Listed here are 7 films with (11-20) faces together with their electron affinity and band gap. The values come from PBE+D3(BJ) calculations run in GPAW 26.7.0. The structures used here come from an earlier relaxation with r2SCAN.

| crystal | crystal structure | film | electron affinity (eV) | band gap (eV) |
|---|---|---|---|---|
| MgCdSe2(11-20) | R3m | 8.6 Å | 4.00 | 2.0 |
| Zn2CdSeS2(11-20) | P3m1 | 3.9 Å | 3.57 | 2.4 |
| Si2GeSn(11-20) | R3m | 6.2 Å, H-capped | 3.22 | 1.5 |
| MgSe(11-20) | wurtzite | 6.3 Å | 3.20 | 2.8 |
| MgTe(11-20) | wurtzite | 13.8 Å | 3.19 | 2.7 |
| KInS2(11-20) | R-3m | 7.9 Å | 2.75 | 2.4 |
| MgSiO3(11-20) | R3c | 9.7 Å | 2.72 | 3.7 |

The largest electron affinity in the table belongs to MgCdSe2(11-20), at 4.00 eV, and the smallest to MgSiO3(11-20), at 2.72 eV. In most cases, a crystal whose electron affinity is larger has a smaller band gap. For MgSe(11-20) and KInS2(11-20), the relation is reversed. The electron affinity of MgSe(11-20) is larger (3.20 eV against 2.75 eV), but its band gap is larger (2.8 eV against 2.4 eV). Taking only the 3 crystals that contain selenium, the electron affinity averages 3.59 eV. The remaining crystals average 2.97 eV.